### Calculated surface energy and band gap, films with (11-20) faces

Runs in SIESTA 5.4.2 with LDA gave the surface energy and band gap of the 10 films with (11-20) faces listed in the table.

| crystal | crystal structure | film | surface energy (J/m²) | band gap (eV) |
|---|---|---|---|---|
| Al4PN3(11-20) | P3m1 | 8.2 Å | 1.271 | 1.0 |
| ZrTiN2(11-20) | R-3m | 7.7 Å | 3.223 | 0.0 |
| KYF4(11-20) | R-3m | 4.0 Å | 0.505 | 7.1 |
| In2CO(11-20) | P-6m2 | 5.8 Å | 1.073 | 0.0 |
| MgCdTe2(11-20) | P3m1 | 6.9 Å | 0.402 | 2.3 |
| Li2S(11-20) | P6_3/mmc | 7.8 Å | 0.684 | 3.3 |
| InAg(11-20) | WC type | 6.4 Å | 0.810 | 0.0 |
| Ge2TeS(11-20) | R3m | 10.0 Å | 0.500 | 0.6 |
| CdHgS2(11-20) | R3m | 6.2 Å | 0.562 | 1.5 |
| TiS(11-20) | WC type | 9.7 Å | 2.258 | 0.0 |

At the top of the range for surface energy stood ZrTiN2(11-20) with 3.223 J/m², and at the bottom stood MgCdTe2(11-20) with 0.402 J/m². In most cases, a crystal with a higher surface energy showed a smaller band gap. Against this tendency, the band gap of Li2S(11-20) (3.3 eV) was larger than that of Ge2TeS(11-20) (0.6 eV), even though Li2S(11-20) had the higher surface energy (0.684 J/m² against 0.500 J/m²). For Al4PN3(11-20) and InAg(11-20) the tendency did not hold either. The surface energy was 1.271 J/m² for Al4PN3(11-20) and 0.810 J/m² for InAg(11-20), so the surface energy of Al4PN3(11-20) was higher. The band gap was 1.0 eV for Al4PN3(11-20) and 0.0 eV for InAg(11-20), so the band gap of Al4PN3(11-20) was larger. The surface energy of KYF4(11-20) (0.505 J/m²) was close to that of Ge2TeS(11-20) (0.500 J/m²). Their band gap still differed clearly, at 7.1 eV against 0.6 eV.